The following data cover 15 crystals of three elements. For each crystal they give the minimum direct gap, minimum optical phonon frequency and maximum zone-centre phonon frequency without LO shift, calculated with PBE in VASP.

```
crystal           minimum direct gap (eV)  min. optical phonon at Γ (cm⁻¹)  max. phonon at Γ, no LO shift (cm⁻¹)
Ag2CO3 (C2/c)                        1.64                              -80                                  1440
Au4SeS (Amm2)                        0.16                              -79                                   290
Sc3GaN4 (Pmm2)                       1.29                              -78                                   642
K3TiF7 (P4/mbm)                      3.19                              -65                                   614
Pb2TeSe (P-4m2)                      0.85                               15                                   117
K4HgP2 (R-3m)                        1.01                               50                                   312
Ca4Sb2O (I4/mmm)                     1.18                               56                                   325
Al5AsP4 (R3m)                        2.27                               63                                   459
KTcO4 (I4_1/a)                       3.46                               64                                   902
La2TeO2 (I4/mmm)                     2.17                               67                                   405
SrCd2P2 (P-3m1)                      0.71                               72                                   244
Al4SbAs3 (P-43m)                     0.72                               83                                   376
Al3BiO6 (R3)                         2.81                              126                                   714
Be4Se3S (P-43m)                      2.60                              143                                   613
YHSe (P-6m2)                         1.91                              179                                  1052
```

Where the maximum zone-centre phonon frequency without LO shift is higher, the minimum direct gap is usually larger as well. The trend does not hold for Ag2CO3 relative to K3TiF7. The maximum zone-centre phonon frequency without LO shift is higher for Ag2CO3 (1440 cm⁻¹) than for K3TiF7 (614 cm⁻¹). The minimum direct gap of Ag2CO3 (1.64 eV) is nonetheless smaller than that of K3TiF7 (3.19 eV). A mean minimum direct gap of 2.55 eV is found for the 3 crystals that contain potassium. The other crystals give a mean of 1.53 eV. Negative entries in the phonon table stand for imaginary frequencies. An imaginary frequency means that the structure is unstable in the form given.